## Computed densities of states near the Fermi level for crystals of space group P-3m1

The table lists the densities of states near the Fermi level of 17 crystals of space group P-3m1, calculated with WC in FLEUR. The geometries were taken from an earlier relaxation with PBEsol. The column with the mean atomic mass follows from the formula alone.

```
crystal     mean atomic mass (u)  DOS within 0.2 eV of the Fermi level (states/eV per atom)
SrIn2H2                    63.86                                                        0.1
SrAl2Si2                   39.55                                                        0.1
Ga3Pt2                    119.87                                                        0.2
Hf2TaC2N                   95.99                                                        0.3
Hf2TiCN2                   74.15                                                        0.3
Cs2HfVBr6                  97.47                                                        0.4
AlCu2Pt                    87.29                                                        0.4
LaCd2Ge2                  101.80                                                        0.5
Hg3Te2S                   148.17                                                        0.5
SrAl2Ga2                   56.21                                                        0.5
Cs2ZrHfBr6                101.50                                                        0.6
ZrV2N3                     39.19                                                        0.7
EuZn2Sb2                  105.25                                                        0.8
RhRu                      101.99                                                        1.0
Fe3Co2Pt                   80.08                                                        1.1
Fe3Co2Pd                   65.30                                                        1.1
Fe3Co2Ni                   57.35                                                        1.2
```

Crystals that contain iron, 3 in this table, reach a mean density of states near the Fermi level of 1.1 states/eV per atom. The remaining crystals have a mean of 0.5 states/eV per atom. A plot of the mean atomic mass against the density of states near the Fermi level would show no clear trend for this set.